For 9 point defects in crystals that contain titanium, the table gives the change in volume per atom, distance to the site's neighbours and density of states near the Fermi level. These values come from calculations with PBE, carried out in VASP.

| crystal | crystal structure | defect | change in volume (%) | mean distance to neighbours (Å) | DOS within 0.4 eV of the Fermi level (states/eV per atom) |
|---|---|---|---|---|---|
| Ti2CN | P4/mmm | Sn-doped, cell of 32 atoms | 2.2 | 2.214 | 0.31 |
| Zr3Ti4N7 | Immm | 12.5% Sn | 2.6 | 2.229 | 0.43 |
| Ti2Ta2NbC5 | R3m | 16.7% Hf | 0.7 | 2.258 | 0.29 |
| TiMo3CN3 | P3m1 | 16.7% F | 0.5 | 2.317 | 0.45 |
| TiRu | CsCl type | 6.25% W | 0.2 | 2.664 | 0.39 |
| ZrTi3Si4 | Pm | 8.33% V | -0.7 | 2.664 | 0.43 |
| Zr2TiPtSi4 | Pm | 6.25% Zn | -0.9 | 2.731 | 0.52 |
| TiSi2 | Cmcm | 25% Hf | 4.0 | 2.738 | 0.29 |
| TiCrCo4 | F-43m | W-doped, cell of 24 atoms | -0.9 | 2.753 | 1.51 |

As a rule, though not a strict one, the crystals with a higher density of states near the Fermi level are those with a smaller change in volume per atom. The tendency does not always hold. For Zr3Ti4N7 with 12.5% Sn the density of states near the Fermi level is 0.43 states/eV per atom, for Ti2Ta2NbC5 with 16.7% Hf it is 0.29 states/eV per atom. The change in volume per atom of Zr3Ti4N7 with 12.5% Sn is 2.6 %, which is larger than the 0.7 % of Ti2Ta2NbC5 with 16.7% Hf.